## Crystals of four elements: shear modulus and bulk modulus

The table holds calculated shear modulus and bulk modulus. It covers 13 crystals of four elements. The method is MACE-MPA-0, and the program is MACE.

\begin{tabular}{lrrr}
\hline
crystal & structure & shear modulus (GPa) & bulk modulus (GPa) \\
\hline
Mg2ZnHgS4 & I-42m & 21.00 & 57.82 \\
Ga3InSb3P & Cm & 23.80 & 48.10 \\
Al2Ga3InSb6 & P31m & 24.11 & 48.92 \\
Y2CrCoO6 & P-6m2 & 52.26 & 152.38 \\
Mn2CoCuGe2 & P-6m2 & 54.11 & 118.58 \\
Al7Rh3WMo & P312 & 65.64 & 158.59 \\
CoPtSiGe & P2\_1/m & 71.65 & 170.41 \\
ZrHfSiN4 & I2\_12\_12\_1 & 71.83 & 154.04 \\
Ti2SnCN2 & P3m1 & 77.62 & 198.53 \\
Co2Ni2PdPt3 & P4mm & 90.55 & 213.14 \\
SrGe2PbO6 & R-3m & 98.62 & 163.13 \\
TaNb2AsP2 & Cm & 113.06 & 206.64 \\
Zr4HfCN4 & R3m & 148.44 & 259.99 \\
\hline
\end{tabular}

The shear modulus ranges from 21.00 GPa for Mg2ZnHgS4 to 148.44 GPa for Zr4HfCN4. A higher bulk modulus tends to go with a higher shear modulus.

Compare Ti2SnCN2 with SrGe2PbO6. The bulk modulus of Ti2SnCN2, 198.53 GPa, is higher than the 163.13 GPa of SrGe2PbO6. The shear modulus of Ti2SnCN2, 77.62 GPa, is lower than the 98.62 GPa of SrGe2PbO6. This goes against the tendency. The 3 crystals that contain nitrogen have a mean shear modulus of 99.30 GPa. The others have a mean of 61.48 GPa.